The table lists the maximum atomic spin moment, outward shift of the neighbours, maximum shift of a host atom and gap between filled and empty levels of 9 gallium vacancies, calculated with r2SCAN in the unnamed plane-wave code.

| crystal | crystal structure | defect | max. spin moment of an atom (μB) | mean outward shift of neighbours (Å) | max. shift of a host atom (Å) | gap between filled and empty levels (eV) |
|---|---|---|---|---|---|---|
| Ga2CdSe4 | I-4 | Ga vacancy (site 1 of 2), cell of 34 atoms | 0.1 | −0.507 | 0.780 | 0.00 |
| Ga2Se2S | Imm2 | Ga vacancy, cell of 44 atoms | 0.3 | −0.269 | 1.440 | 0.20 |
| Ga3InO6 | R3 | Ga vacancy (site 1 of 3), cell of 39 atoms | 0.5 | 0.215 | 0.386 | 0.44 |
| Sc3AlGa2N6 | Cm | Ga vacancy (site 1 of 2), cell of 35 atoms | 0.6 | 0.264 | 0.339 | 0.44 |
| ScGaN2 | P-4m2 | Ga vacancy, cell of 31 atoms | 0.5 | 0.363 | 0.376 | 0.50 |
| YGa2N3 | P3m1 | Ga vacancy (site 1 of 2), cell of 23 atoms | 0.6 | 0.287 | 0.296 | 0.54 |
| TaGa2SbO8 | Cmmm | Ga vacancy, cell of 23 atoms | 0.8 | 0.106 | 0.470 | 0.58 |
| Al2Ga2GeO8 | C2/m | Ga vacancy, cell of 25 atoms | 0.7 | 0.107 | 0.234 | 0.59 |
| Ga2O3 | C2/m | Ga vacancy (4-fold site), cell of 29 atoms | 0.8 | 0.058 | 0.147 | 0.60 |

Of the crystals, 4 contain oxygen. Their mean maximum atomic spin moment is 0.7 μB, compared with 0.4 μB for the rest. Crystals with a larger maximum atomic spin moment mostly have a larger gap between filled and empty levels as well. The Ga vacancy in Sc3AlGa2N6 and the Ga vacancy in ScGaN2 go against this tendency: the Ga vacancy in Sc3AlGa2N6 has the larger maximum atomic spin moment (0.6 μB against 0.5 μB), yet its gap between filled and empty levels is smaller (0.44 eV against 0.50 eV).